### Computed transverse speed of sound, Young's modulus and minimum direct gap for crystals that contain yttrium

Below are transverse speed of sound, Young's modulus and minimum direct gap of 8 crystals that contain yttrium. The values come from PBEsol calculations run in the unnamed plane-wave code. Whether all of these crystals can be made is not settled by calculations of this kind. Some are known only on paper.

```
crystal    structure  transverse speed of sound (km/s)  Young's modulus (GPa)  minimum direct gap (eV)
YSc2GaN4      I4/mmm                               4.8                 303.36                    0.436
Y3Sc2InN6       C2/m                               4.5                 291.31                    0.643
YSc2In2N5       Imm2                               4.2                 280.67                    1.234
Y4InN5          R-3m                               4.1                 265.24                    1.107
Y3In2N5         Immm                               3.9                 257.47                    0.887
Y2ScAlO6          R3                               3.9                 194.28                    4.509
Y2Ge2O7         C2/m                               3.2                 125.73                    4.029
Y2Se3           Immm                               2.3                  63.05                    1.731
```

- At the top of the minimum direct gap range is Y2ScAlO6 with 4.509 eV. At the bottom is YSc2GaN4 with 0.436 eV.
- As a rule, the minimum direct gap is smaller in crystals whose Young's modulus is higher.
- YSc2In2N5 and Y3In2N5 break the pattern. Young's modulus: 280.67 GPa for YSc2In2N5, 257.47 GPa for Y3In2N5. Minimum direct gap: 1.234 eV for YSc2In2N5, 0.887 eV for Y3In2N5, so the minimum direct gap of YSc2In2N5 is larger.
- Mean minimum direct gap: 0.861 eV for the 5 crystals that contain nitrogen, 3.423 eV for the rest.